Below are 12 point defects in crystals that contain carbon. For each one the table gives the distance to the site's neighbours and gap between filled and empty levels, as calculated with r2SCAN+D3(BJ)-ATM in the unnamed code.

```json
[
  {"crystal": "CuBC4N4", "crystal structure": "P-43m", "defect": "As-doped, cell of 40 atoms", "mean distance to neighbours (Å)": 1.6397, "gap between filled and empty levels (eV)": 2.766},
  {"crystal": "CdCN2", "crystal structure": "R-3m", "defect": "Ge-doped, cell of 64 atoms", "mean distance to neighbours (Å)": 1.6711, "gap between filled and empty levels (eV)": 2.042},
  {"crystal": "CsCSN", "crystal structure": "Pnma", "defect": "25% Sb", "mean distance to neighbours (Å)": 2.0722, "gap between filled and empty levels (eV)": 0.437},
  {"crystal": "LaCO", "crystal structure": "C2/m", "defect": "P-doped, cell of 24 atoms", "mean distance to neighbours (Å)": 1.6173, "gap between filled and empty levels (eV)": 0.395},
  {"crystal": "SrB2C2", "crystal structure": "I4/mcm", "defect": "Ga-doped, cell of 40 atoms", "mean distance to neighbours (Å)": 1.8398, "gap between filled and empty levels (eV)": 0.246},
  {"crystal": "CsCuC2", "crystal structure": "P4_2/mmc", "defect": "P-doped, cell of 32 atoms", "mean distance to neighbours (Å)": 1.6257, "gap between filled and empty levels (eV)": 0.223},
  {"crystal": "CN", "crystal structure": "Pnnm", "defect": "Ga-doped, cell of 64 atoms", "mean distance to neighbours (Å)": 1.7758, "gap between filled and empty levels (eV)": 0.146},
  {"crystal": "SiC", "crystal structure": "R3m", "defect": "3.57% Sb", "mean distance to neighbours (Å)": 2.0475, "gap between filled and empty levels (eV)": 0.000},
  {"crystal": "Si7SnC8", "crystal structure": "F-43m", "defect": "3.12% As", "mean distance to neighbours (Å)": 2.2456, "gap between filled and empty levels (eV)": 0.000},
  {"crystal": "GeC", "crystal structure": "P3m1", "defect": "B-doped, cell of 40 atoms", "mean distance to neighbours (Å)": 2.0036, "gap between filled and empty levels (eV)": 0.000},
  {"crystal": "Si5GeC4", "crystal structure": "I-4", "defect": "In-doped, cell of 40 atoms", "mean distance to neighbours (Å)": 2.2080, "gap between filled and empty levels (eV)": 0.000},
  {"crystal": "Sc4C3", "crystal structure": "I-43d", "defect": "As-doped, cell of 28 atoms", "mean distance to neighbours (Å)": 2.5133, "gap between filled and empty levels (eV)": 0.000}
]
```

A similar distance to the site's neighbours does not guarantee a similar gap between filled and empty levels. For As-doped CuBC4N4 the values are 1.6397 Å and 2.766 eV, for P-doped LaCO they are 1.6173 Å and 0.395 eV. On the whole, distance to the site's neighbours and gap between filled and empty levels pull in opposite directions here: where the distance to the site's neighbours is larger, the gap between filled and empty levels is usually smaller.

Counterexample: CsCSN with 25% Sb, distance to the site's neighbours 2.0722 Å, gap between filled and empty levels 0.437 eV, against Ga-doped CN, distance to the site's neighbours 1.7758 Å, gap between filled and empty levels 0.146 eV. The distance to the site's neighbours is larger for CsCSN with 25% Sb, the gap between filled and empty levels larger. Of the crystals listed, 4 contain nitrogen. Their mean gap between filled and empty levels is 1.348 eV, while the others have a mean of 0.108 eV.